**Data set of sheets that contain antimony with electron affinity and ionisation energy**

With r2SCAN in GPAW, the electron affinity and ionisation energy were calculated for 7 sheets that contain antimony. The table collects the results. Before these calculations, the crystal structures had been relaxed with PBE.

```
crystal    electron affinity (eV)  ionisation energy (eV)
Sb2S3                        5.14                     6.1
GeBiSbSe4                    4.73                     5.7
Sb2Se3                       4.91                     5.7
BiSbTe3                      4.39                     5.4
Sb2Te2S                      4.23                     5.2
Sb2Te3                       4.29                     5.2
GeSb2Te4                     4.20                     5.1
```

At the top end of the electron affinity range stands Sb2S3 with 5.14 eV. The bottom end is GeSb2Te4 with 4.20 eV. Across the table, a higher ionisation energy is mostly found in crystals whose electron affinity is larger. Averaged over the 4 crystals that contain tellurium, the electron affinity is 4.28 eV, against 4.93 eV for the rest.